**Debye temperature, formation energy and longitudinal speed of sound for a set of crystals that contain lead**

Using VASP and LDA, we calculated the Debye temperature, formation energy and longitudinal speed of sound of 7 crystals that contain lead, and the table that follows lists them for each crystal.

| crystal | elastic Debye temperature (K) | formation energy (eV/atom) | longitudinal speed of sound (km/s) |
|---|---|---|---|
| OsPb (P2_13) | 158.3 | 1.039 | 3.4 |
| Si2Pb3C (I-4m2) | 211.8 | 0.903 | 3.6 |
| Pb2SeS (C2/m) | 221.4 | −0.567 | 3.6 |
| BaSn2PbO6 (P4/mmm) | 471.1 | −2.155 | 6.0 |
| NbAlPb2O6 (P4/mmm) | 516.0 | −2.529 | 6.3 |
| Ba2ZrPbO6 (P4/mmm) | 457.8 | −2.885 | 6.0 |
| SrZr2PbO6 (Pmm2) | 421.6 | −3.250 | 5.8 |

As for the formation energy, the two ends of the range are marked by OsPb with 1.039 eV/atom and by SrZr2PbO6 with −3.250 eV/atom. Crystals with a higher formation energy tend to have a lower longitudinal speed of sound. Not every pair follows the trend. Compare NbAlPb2O6 and SrZr2PbO6: the formation energy is −2.529 eV/atom for NbAlPb2O6 and −3.250 eV/atom for SrZr2PbO6, while the longitudinal speed of sound is 6.3 km/s and 5.8 km/s, so here the longitudinal speed of sound is higher for the crystal whose formation energy is higher. A mean formation energy of −2.705 eV/atom is found for the 4 crystals that contain oxygen, against 0.458 eV/atom for all the others.